### The band gaps of some crystals that contain sodium

We calculated the band gaps of 15 crystals that contain sodium with PW91. The calculations were run in VASP. The results are in the table. The relaxation of the structures was done beforehand, with PBEsol. The mean atomic mass is fixed by the formula. The calculations do not change it. Some of these crystals exist only on paper. The calculations do not show whether all of them can be made.

```
crystal,band gap (eV),mean atomic mass (u)
NaMoO3 (R-3c),0.0,33
Na3ScAs2 (Cmmm),0.0,44
NaSr6LiIr2O12 (R32),0.0,51
NaSr3IrO6 (R-3c),0.0,52
Na4IrO4 (I4/m),0.0,39
NaScZn4As4 (P2/m),0.0,63
NaS (P-62m),0.9,28
NaScZn4N4 (P2/m),0.9,39
NaS (P6_3/mmc),1.3,28
KNaTa2O6 (Pmm2),2.2,52
Na2TaNbO6 (R-3),2.3,42
Na2SnO3 (C2/c),2.8,35
Na4TiP2O9 (Cmme),2.9,22
Na2TiO3 (C2/c),3.4,24
NaZnSiHO4 (P2_12_12_1),3.6,23
```

Taking only the 3 crystals that contain iridium, the mean band gap is 0.0 eV. Taking all the others, it is 1.7 eV. There is a trend in the table. Crystals with a larger band gap tend to have a lower mean atomic mass. An exception is KNaTa2O6. Its band gap is larger than that of NaMoO3, at 2.2 eV against 0.0 eV. Its mean atomic mass is higher, though, at 52 u against 33 u. One more exception is Na2TaNbO6 compared with NaS (P-62m). Its band gap is larger, 2.3 eV against 0.9 eV. Its mean atomic mass is higher, 42 u against 28 u.